# Calculated values for point defects in crystals that contain sulfur, distance to the site's neighbours, maximum atomic spin moment and change in volume per atom

The following table gives calculated distance to the site's neighbours, maximum atomic spin moment and change in volume per atom for 8 point defects in crystals that contain sulfur. The calculations used r2SCAN+D3(BJ) and were carried out in VASP 6.6.1.

| crystal | crystal structure | defect | mean distance to neighbours (Å) | max. spin moment of an atom (μB) | change in volume (%) |
|---|---|---|---|---|---|
| GaS | R-3m | 7.14% C | 2.0122 | 0.195 | −2.584 |
| MoSeS | P-6m2 | Sc-doped, cell of 24 atoms | 2.5118 | 0.196 | 2.220 |
| ScAgP2S6 | P-31c | Ca-doped, cell of 40 atoms | 2.8017 | 0.200 | 1.208 |
| WSeS | P3m1 | Cl-doped, cell of 36 atoms | 2.5618 | 0.208 | 0.379 |
| SiS2 | P2_1/c | 25% In | 2.4880 | 0.333 | 3.029 |
| WS2 | P6_3/mmc | Ru-doped, cell of 24 atoms | 2.3891 | 0.842 | 0.132 |
| VWSe2S2 | P3m1 | 25% P | 2.3087 | 1.035 | 0.107 |
| TiSnS4 | P-3m1 | V-doped, cell of 24 atoms | 2.4187 | 1.173 | −0.836 |

- The largest distance to the site's neighbours in the table belongs to Ca-doped ScAgP2S6, and the smallest distance to the site's neighbours belongs to GaS with 7.14% C.
- The table shows a positive tendency between distance to the site's neighbours and change in volume per atom. A larger distance to the site's neighbours mostly comes with a larger change in volume per atom.
- When Ca-doped ScAgP2S6 and SiS2 with 25% In are compared, the tendency is reversed: Ca-doped ScAgP2S6 has the larger distance to the site's neighbours, 2.8017 Å against 2.4880 Å, yet its change in volume per atom is smaller, 1.208 % against 3.029 %.